Computed change in volume per atom and distance to the site's neighbours for a set of point defects in crystals that contain tellurium

What follows is a table of change in volume per atom and distance to the site's neighbours for 9 point defects in crystals that contain tellurium, computed with SevenNet at the SevenNet-0+D3(BJ) level.

```
crystal      crystal structure                      defect  change in volume (%)  mean distance to neighbours (Å)
SbTe                     P-3m1   I-doped, cell of 36 atoms                 1.266                           3.3662
Sb2Te2Se                  R-3m                     14.3% I                 1.521                           3.2052
Bi3Te2S                  P-3m1                    6.25% Se                −0.572                           3.1333
BiSbTe2Se                 C2/m                    12.5% Br                 0.209                           3.0391
Bi3SbTe3Se3                 Cm  Ti-doped, cell of 30 atoms                −1.804                           2.7069
MgCd2HgTe4                  Cm                    12.5% Cu                −2.211                           2.5805
Hf4TeSe6S                   Pm   P-doped, cell of 24 atoms                −1.151                           2.5640
Ga4TeSe2S                 P2/m                      25% Cl                −1.702                           2.5414
ZnCdTeSe                  P3m1  As-doped, cell of 36 atoms                −1.167                           2.4536
```

Among the crystals listed, the largest change in volume per atom belongs to Sb2Te2Se with 14.3% I (1.521 %) and the smallest change in volume per atom to MgCd2HgTe4 with 12.5% Cu (−2.211 %). Looking at the distance to the site's neighbours and the change in volume per atom side by side, the two tend to increase together: a larger distance to the site's neighbours mostly comes with a larger change in volume per atom. One departure from this trend is MgCd2HgTe4 with 12.5% Cu: its distance to the site's neighbours of 2.5805 Å is larger than that of As-doped ZnCdTeSe (2.4536 Å), yet its change in volume per atom, −2.211 %, is smaller than the −1.167 % of As-doped ZnCdTeSe. Another case of this kind involves Ti-doped Bi3SbTe3Se3 and P-doped Hf4TeSe6S. With 2.7069 Å, the distance to the site's neighbours of Ti-doped Bi3SbTe3Se3 is larger than the 2.5640 Å found for P-doped Hf4TeSe6S, and yet the change in volume per atom of Ti-doped Bi3SbTe3Se3 (−1.804 %) is smaller than that of P-doped Hf4TeSe6S (−1.151 %). For the 4 crystals that contain antimony, the mean change in volume per atom comes to 0.298 %, against −1.361 % for the other entries.